## Computed defect formation energy, maximum shift of a host atom and outward shift of the neighbours of selected strontium vacancies

This table covers 15 strontium vacancies. For each of them it gives the defect formation energy, maximum shift of a host atom and outward shift of the neighbours. The values come from MACE-MPA-0 calculations run in MACE.

| crystal | crystal structure | defect | defect formation energy (eV) | max. shift of a host atom (Å) | mean outward shift of neighbours (Å) |
|---|---|---|---|---|---|
| SrSiN2 | P2_1/c | Sr vacancy, cell of 31 atoms | 4.284 | 0.5 | 0.1 |
| SrPt2 | cubic Laves | Sr vacancy, cell of 23 atoms | -0.410 | 0.3 | 0.0 |
| Sr2ZrSnO6 | I4/m | Sr vacancy, cell of 29 atoms | 7.997 | 0.3 | 0.1 |
| Sr2TiSnO6 | I4/m | Sr vacancy, cell of 29 atoms | 8.357 | 0.3 | 0.1 |
| Sr4SnO6 | R-3c | Sr vacancy (6-fold site), cell of 43 atoms | 5.162 | 0.2 | 0.1 |
| SrAl2 | cubic Laves | Sr vacancy, cell of 47 atoms | 1.846 | 0.2 | 0.0 |
| Sr2CuO3 | Immm | Sr vacancy, cell of 29 atoms | 5.567 | 0.2 | 0.2 |
| Ba2Sr7 | P-3m1 | Sr vacancy (next to 3 Ba and 5 Sr), cell of 35 atoms | 0.743 | 0.2 | -0.2 |
| SrYPb6 | Fm-3m | Sr vacancy, cell of 31 atoms | 1.815 | 0.1 | -0.1 |
| SrZn2Sb2 | P-3m1 | Sr vacancy, cell of 29 atoms | 2.895 | 0.1 | -0.1 |
| Sr2AlSbO6 | Fm-3m | Sr vacancy, cell of 39 atoms | 7.975 | 0.1 | 0.1 |
| Ba3Sr5Ti8O24 | P4/mmm | Sr vacancy (site 4 of 4), cell of 39 atoms | 7.789 | 0.1 | 0.1 |
| SrSiO3 | cubic perovskite | Sr vacancy, cell of 39 atoms | 7.889 | 0.1 | 0.0 |
| SrAuSi3 | I4mm | Sr vacancy, cell of 24 atoms | 2.764 | 0.1 | 0.0 |
| SrTiNi2Sb2 | R3m | Sr vacancy, cell of 23 atoms | 2.769 | 0.0 | 0.0 |

The defect formation energy ranges from -0.410 eV for the Sr vacancy in SrPt2 to 8.357 eV for the Sr vacancy in Sr2TiSnO6. Crystals with a larger outward shift of the neighbours mostly have a higher defect formation energy as well. The Sr vacancy in SrSiN2 does not fit this pattern when set beside the Sr vacancy in SrSiO3. Its outward shift of the neighbours is larger, 0.1 Å against 0.0 Å. Its defect formation energy is lower, 4.284 eV against 7.889 eV. A further exception involves the Sr vacancy in SrPt2 and the Sr vacancy in SrZn2Sb2. The outward shift of the neighbours is 0.0 Å for the Sr vacancy in SrPt2 and -0.1 Å for the Sr vacancy in SrZn2Sb2. So the Sr vacancy in SrPt2 has the larger outward shift of the neighbours. Its defect formation energy of -0.410 eV is nevertheless lower than the 2.895 eV of the Sr vacancy in SrZn2Sb2.

All defects are taken as neutral. Atoms are exchanged with the pure elements.